### Table of density and lattice parameter a for crystals with the zinc-blende structure

Listed below are 8 crystals with the zinc-blende structure with their density and lattice parameter a. These are calculated values, obtained with PBE+D4 in VASP. Unlike the other columns, the mean atomic mass is taken from the formula rather than from the calculations.

```json
[
  {"crystal": "BeTe", "density (g/cm³)": 5.18, "mean atomic mass (u)": 68.3, "a (Å)": 5.596},
  {"crystal": "AuW", "density (g/cm³)": 13.19, "mean atomic mass (u)": 190.4, "a (Å)": 5.767},
  {"crystal": "HgS", "density (g/cm³)": 7.43, "mean atomic mass (u)": 116.3, "a (Å)": 5.925},
  {"crystal": "CuI", "density (g/cm³)": 5.93, "mean atomic mass (u)": 95.2, "a (Å)": 5.973},
  {"crystal": "InAs", "density (g/cm³)": 5.52, "mean atomic mass (u)": 94.9, "a (Å)": 6.111},
  {"crystal": "HgSe", "density (g/cm³)": 7.86, "mean atomic mass (u)": 139.8, "a (Å)": 6.183},
  {"crystal": "HgTe", "density (g/cm³)": 7.76, "mean atomic mass (u)": 164.1, "a (Å)": 6.548},
  {"crystal": "SnSe", "density (g/cm³)": 4.39, "mean atomic mass (u)": 98.8, "a (Å)": 6.686}
]
```

I see no clear relation between the lattice parameter a and the mean atomic mass in this table. The series HgS 5.925 Å, HgSe 6.183 Å, HgTe 6.548 Å varies a single element down its group, and the lattice parameter a grows with each step.